For 11 crystals that contain germanium, we calculated the mean nearest-neighbour distance, minimum direct gap and effective electron mass with rVV10, using the unnamed plane-wave code. The results are collected in the table below.

| crystal | structure | mean nearest-neighbour distance (Å) | minimum direct gap (eV) | electron mass (mₑ) |
|---|---|---|---|---|
| GeBi3SbTe7 | P3m1 | 3.11 | 0.3 | 0.119 |
| In2Ge2O5 | P-3m1 | 2.27 | 0.4 | 0.161 |
| GeSnSb4S8 | C2/m | 2.72 | 0.4 | 0.218 |
| Ge4TeSe2S | Pm | 2.58 | 0.7 | 0.238 |
| AlGeTe3 | P-31m | 2.65 | 0.8 | 0.084 |
| Ge4PbTe4S | R3m | 2.88 | 0.9 | 0.233 |
| Lu2Ge2O5 | P-3m1 | 2.29 | 0.9 | 0.348 |
| MgHfGe2O5 | P3m1 | 2.05 | 1.0 | 0.649 |
| Y3GeSbS7 | P3m1 | 2.71 | 1.2 | 0.390 |
| ZnGe2H6 | P2_1/c | 1.65 | 2.6 | 0.427 |
| HfSi2GeO8 | Pmm2 | 1.82 | 2.6 | 0.395 |

As a rule, the effective electron mass tends to be larger where the minimum direct gap is larger. An example that does not fit is AlGeTe3, whose minimum direct gap (0.8 eV) is larger than that of GeSnSb4S8 (0.4 eV), although its effective electron mass (0.084 mₑ) is smaller than that of GeSnSb4S8 (0.218 mₑ). Comparing HfSi2GeO8 with MgHfGe2O5 gives another case of this kind. The minimum direct gap is larger for HfSi2GeO8, 2.6 eV against 1.0 eV for MgHfGe2O5, but the effective electron mass of HfSi2GeO8, at 0.395 mₑ, is smaller than the 0.649 mₑ found for MgHfGe2O5.

Not every crystal here is known to be makeable. Calculations of this kind cannot show that, and some of these crystals exist only on paper.